For 8 crystals of space group Cmmm, the minimum direct gap, effective electron mass and volume per atom were computed at the r2SCAN level with GPAW. The results are collected in the table.

<table>
<tr><th>crystal</th><th>minimum direct gap (eV)</th><th>electron mass (mₑ)</th><th>volume per atom (Å³)</th></tr>
<tr><td>SiGeO4</td><td>3.957</td><td>0.36</td><td>8.586</td></tr>
<tr><td>Ca3ZnO4</td><td>3.661</td><td>0.36</td><td>12.791</td></tr>
<tr><td>La2LuTaO7</td><td>3.468</td><td>0.59</td><td>14.562</td></tr>
<tr><td>YTaO4</td><td>3.272</td><td>0.90</td><td>13.224</td></tr>
<tr><td>La2ScTaO7</td><td>3.246</td><td>1.82</td><td>14.277</td></tr>
<tr><td>Sr3ZnO4</td><td>2.522</td><td>0.33</td><td>15.627</td></tr>
<tr><td>ZnGeO2</td><td>1.055</td><td>0.33</td><td>14.894</td></tr>
<tr><td>Sr4MgZnN4</td><td>0.512</td><td>0.27</td><td>19.606</td></tr>
</table>

Where the volume per atom is larger, the minimum direct gap is, as a rule, smaller. An exception is formed by La2LuTaO7 and YTaO4: the volume per atom of La2LuTaO7 (14.562 Å³) is larger than that of YTaO4 (13.224 Å³), yet its minimum direct gap (3.468 eV) is larger than that of YTaO4 (3.272 eV).